Computed effective hole mass and minimum direct gap in crystals that contain tellurium

For 9 crystals that contain tellurium, we collect here the effective hole mass and minimum direct gap as obtained from r2SCAN+D4 calculations carried out in VASP. Before these calculations, the crystal structures had been relaxed with r2SCAN+D3(BJ).

```
crystal,structure,hole mass (mₑ),minimum direct gap (eV)
BiSb3Te5Se,Cm,0.109,0.32
Bi3SbTe4S2,Cm,0.192,0.55
Na4SrTe2F2,P4/mmm,1.017,1.07
BiSbTe3,P2/m,0.131,0.47
Bi3SbTe6,Cm,0.157,0.58
Bi4Te3S3,R3m,1.619,0.55
BiTeBr,Pnma,1.588,1.49
BiSbTeSe2,R3m,0.306,0.79
Bi4Te3O3,R3m,0.253,1.00
```

At one end of the range stands Bi4Te3S3, with an effective hole mass of 1.619 mₑ, and at the other BiSb3Te5Se, with 0.109 mₑ. In most cases, a crystal with a larger minimum direct gap than another also has a larger effective hole mass. Not every pair follows this pattern. Although Bi4Te3O3 has a larger minimum direct gap than Bi4Te3S3, 1.00 eV versus 0.55 eV, its effective hole mass of 0.253 mₑ is smaller than that of Bi4Te3S3, which is 1.619 mₑ.